This table holds density and volume per atom for 7 crystals of two elements. The values come from PBEsol+D3(BJ) calculations run in GPAW 26.7.0. The column for mean atomic mass is taken from the formula, not from the calculations.

```
crystal     structure  density (g/cm³)  volume per atom (Å³)  mean atomic mass (u)
CuAu           P4/mmm            15.56                  13.9                 130.3
TiPt3      Cu3Au type            18.29                  14.4                 158.3
TaRu           P4/mmm            15.50                  15.1                 141.0
InRh        CsCl type            11.45                  15.8                 108.9
Li2Se    antifluorite             3.11                  16.5                  31.0
PtSn2        fluorite            11.05                  21.7                 144.2
HgTe             Cmcm            10.63                  25.6                 164.1
```

Of all entries, HgTe has the largest volume per atom (25.6 Å³) and CuAu the smallest volume per atom (13.9 Å³). Crystals with a higher density mostly have a smaller volume per atom. Compare TiPt3 with CuAu. With 18.29 g/cm³, TiPt3 has a higher density than CuAu (15.56 g/cm³), and still its volume per atom of 14.4 Å³ is larger than that of CuAu, which is 13.9 Å³. TiPt3 is denser than CuAu even though its volume per atom is larger. The reason is that its atoms are heavier on average, 158.3 u against 130.3 u.